Computed minimum direct gap, mean nearest-neighbour distance and density of selected crystals that contain gallium

For 13 crystals that contain gallium, the table reports the minimum direct gap, mean nearest-neighbour distance and density, computed at the r2SCAN+SOC level in the unnamed code. Mean atomic masses are derived from the formulas and do not depend on the calculations.

```
crystal       structure  minimum direct gap (eV)  mean nearest-neighbour distance (Å)  mean atomic mass (u)  density (g/cm³)
GaAuSnS4            I-4                      1.2                               2.3403                    73              5.2
GaAuS2            I-42d                      0.2                               2.3465                    83              6.5
Al2GaSb2As           Cm                      1.2                               2.5337                    74              4.5
GaAs        zinc blende                      0.9                               2.4537                    72              5.3
Ga3Sb2As           Imm2                      0.2                               2.5268                    88              5.5
Ga3Sb2P            Imm2                      0.4                               2.4644                    81              5.2
GaCu2BSe4           I-4                      1.3                               2.2106                    65              5.6
GaIn3N4              Pm                      0.3                               2.0515                    59              6.8
GaAlAs2            P3m1                      1.1                               2.4537                    62              4.5
YGa2N3           P2_1/m                      1.6                               1.9791                    45              5.8
Sc3Ga5N8           P3m1                      2.5                               1.9746                    37              4.9
GaCuO2             R-3m                      2.1                               1.8844                    41              6.3
GaAlN2             P3m1                      3.4                               1.9057                    31              4.8
```

Of the crystals listed, 4 contain nitrogen. Their mean minimum direct gap is 1.9 eV, against 1.0 eV for the remainder. A higher mean atomic mass goes, for most of the crystals, with a smaller minimum direct gap. Al2GaSb2As and GaIn3N4 run against the tendency: with a mean atomic mass of 74 u against 59 u, Al2GaSb2As has the higher mean atomic mass, whereas its minimum direct gap, 1.2 eV against 0.3 eV, is larger.